### Computed values of elastic constant C11 and transverse speed of sound: crystals that contain niobium

Calculations with MACE-MPA-0+D3(BJ) in MACE 0.3.16 gave the elastic constant C11 and transverse speed of sound shown here for 11 crystals that contain niobium.

<table>
<tr><th>crystal</th><th>C11 (GPa)</th><th>transverse speed of sound (km/s)</th></tr>
<tr><td>NbN (I4_1md)</td><td>702.43</td><td>4.7</td></tr>
<tr><td>Na2TaNbO6 (Fm-3m)</td><td>412.46</td><td>4.3</td></tr>
<tr><td>Na2TaNbO6 (P4/mmm)</td><td>410.27</td><td>4.3</td></tr>
<tr><td>NbP (I4_1md)</td><td>443.17</td><td>4.2</td></tr>
<tr><td>ScNbSiGeO8 (I-4m2)</td><td>349.99</td><td>4.1</td></tr>
<tr><td>Cs2TaNbO6 (P4/mmm)</td><td>322.71</td><td>3.8</td></tr>
<tr><td>ScNbGe2O8 (I-4m2)</td><td>334.27</td><td>3.8</td></tr>
<tr><td>NbAs (I4_1md)</td><td>402.29</td><td>3.6</td></tr>
<tr><td>NaNbO3 (R-3)</td><td>180.04</td><td>3.0</td></tr>
<tr><td>TaNbAg2O6 (R-3)</td><td>288.72</td><td>3.0</td></tr>
<tr><td>NbCu3Te3Se (R3m)</td><td>70.29</td><td>1.9</td></tr>
</table>

NbCu3Te3Se has the lowest elastic constant C11 in the table, at 70.29 GPa. The highest elastic constant C11, 702.43 GPa, is found for NbN. Where the transverse speed of sound is higher, the elastic constant C11 is mostly higher as well. Against the trend, Na2TaNbO6 (P4/mmm), although its transverse speed of sound (4.3 km/s) is higher than that of NbP (4.2 km/s), has an elastic constant C11 of 410.27 GPa, which is lower than the 443.17 GPa of NbP. Along the series NbN 702.43 GPa, NbP 443.17 GPa, NbAs 402.29 GPa, the elastic constant C11 decreases at each step down the group.